### Computed distance to the site's neighbours and density of states near the Fermi level, point defects in crystals that contain bismuth

Listed below are 6 point defects in crystals that contain bismuth with their distance to the site's neighbours and density of states near the Fermi level. All values were calculated with LDA, using VASP 6.6.1.

| crystal | crystal structure | defect | mean distance to neighbours (Å) | DOS within 0.4 eV of the Fermi level (states/eV per atom) |
|---|---|---|---|---|
| GaInBi2 | R3m | 7.14% Se | 2.67 | 0.2 |
| ZnBi | Pbca | 12.5% Pb | 2.86 | 0.3 |
| Ag3Bi | Cu3Au type | Pb-doped, cell of 32 atoms | 2.98 | 0.3 |
| Bi3Se4 | – | Cl-doped, sheet, cell of 28 atoms | 2.89 | 0.4 |
| CdGeBi2 | P-4m2 | 12.5% Sn | 2.98 | 0.4 |
| InIrBi | half-Heusler | Si-doped, cell of 24 atoms | 2.53 | 0.5 |

Si-doped InIrBi has the highest density of states near the Fermi level in the table, at 0.5 states/eV per atom, and GaInBi2 with 7.14% Se the lowest, at 0.2 states/eV per atom. There is no clear relation between the density of states near the Fermi level and the distance to the site's neighbours in this table.